The lattice parameter a, minimum optical phonon frequency and maximum zone-centre phonon frequency without LO shift of 10 crystals of space group P-4m2 that contain phosphorus were computed with r2SCAN. VASP was used for all runs, and the table shows the results.

```
crystal	a (Å)	min. optical phonon at Γ (cm⁻¹)	max. phonon at Γ, no LO shift (cm⁻¹)
B2PN	2.90	428	921
B2SbP	3.44	215	711
Al4AsP3	3.91	103	470
GaAlP2	3.87	134	440
In2PN	3.86	89	438
Ga4AsP3	3.89	91	382
AlInSbP	4.25	50	380
Ga2SbP	4.09	73	329
In4AsP3	4.21	53	327
In4SbAsP2	4.33	42	309
```

As a tendency, the lattice parameter a is smaller in crystals whose minimum optical phonon frequency is higher. An exception to the trend: Al4AsP3 has a higher minimum optical phonon frequency than In2PN (103 cm⁻¹ against 89 cm⁻¹), but a larger lattice parameter a (3.91 Å against 3.86 Å). The 4 crystals that contain indium have a mean lattice parameter a of 4.16 Å. The others have a mean of 3.68 Å. The largest lattice parameter a belongs to In4SbAsP2, at 4.33 Å. The smallest belongs to B2PN, at 2.90 Å.